Point defects in crystals that contain silicon: gap between filled and empty levels and maximum atomic spin moment

This table covers 6 point defects in crystals that contain silicon. Their gap between filled and empty levels and maximum atomic spin moment were calculated with SCAN using VASP 6.6.1. The geometries used here come from an earlier relaxation with PBEsol.

| crystal | crystal structure | defect | gap between filled and empty levels (eV) | max. spin moment of an atom (μB) |
|---|---|---|---|---|
| Si3N4 | P6_3/m | N interstitial, cell of 29 atoms | 1.4 | 0.52 |
| SnSiO4 | I-4 | 12.5% F | 0.9 | 0.46 |
| Si3Ge2SnN8 | Pm | N vacancy (site 1 of 8), cell of 27 atoms | 0.4 | 0.23 |
| Si2GeN4 | Cc | Bi-doped, cell of 28 atoms | 0.3 | 0.20 |
| Si3GeO8 | C2/m | Si vacancy (site 1 of 2), cell of 35 atoms | 0.0 | 0.42 |
| TiSiO4 | C2 | Ta-doped, cell of 36 atoms | 0.0 | 0.21 |

Among the 3 crystals that contain germanium, the gap between filled and empty levels averages 0.2 eV. The remaining crystals average 0.8 eV. Crystals with a larger gap between filled and empty levels tend to have a larger maximum atomic spin moment as well. Against the trend, Bi-doped Si2GeN4 combines a larger gap between filled and empty levels than the Si vacancy in Si3GeO8 (0.3 eV versus 0.0 eV) with a smaller maximum atomic spin moment (0.20 μB versus 0.42 μB).